Calculations with PET-OMat-S+D3(BJ) in UPET supply the minimum optical phonon frequency, lattice parameter a and maximum zone-centre phonon frequency without LO shift of the 10 crystals of space group P4/mmm that contain nitrogen gathered in the following table.

```
crystal    min. optical phonon at Γ (cm⁻¹)  a (Å)  max. phonon at Γ, no LO shift (cm⁻¹)
Sc2AlGaN4                            116.1  3.064                                 735.9
ScAl2InN4                            -90.1  3.085                                 750.7
Sc5AlN6                              -67.2  3.136                                 777.3
Sc2AlInN4                            -73.2  3.147                                 753.7
Sc5GaN6                              -42.8  3.153                                 697.7
Sc5InN6                              101.6  3.188                                 638.3
YAl2InN4                            -235.6  3.211                                 757.5
YSc5N6                               119.4  3.226                                 636.3
ScInN2                               157.9  3.231                                 519.9
YSc2AlN4                            -198.6  3.232                                 786.9
```

Here the lattice parameter a and the maximum zone-centre phonon frequency without LO shift appear to vary independently of each other. On average, the lattice parameter a is 3.223 Å for the 3 crystals that contain yttrium, against 3.143 Å for the rest.

A negative phonon frequency in the table should be read as an imaginary one. It follows that a structure showing such a frequency is not stable in its present form.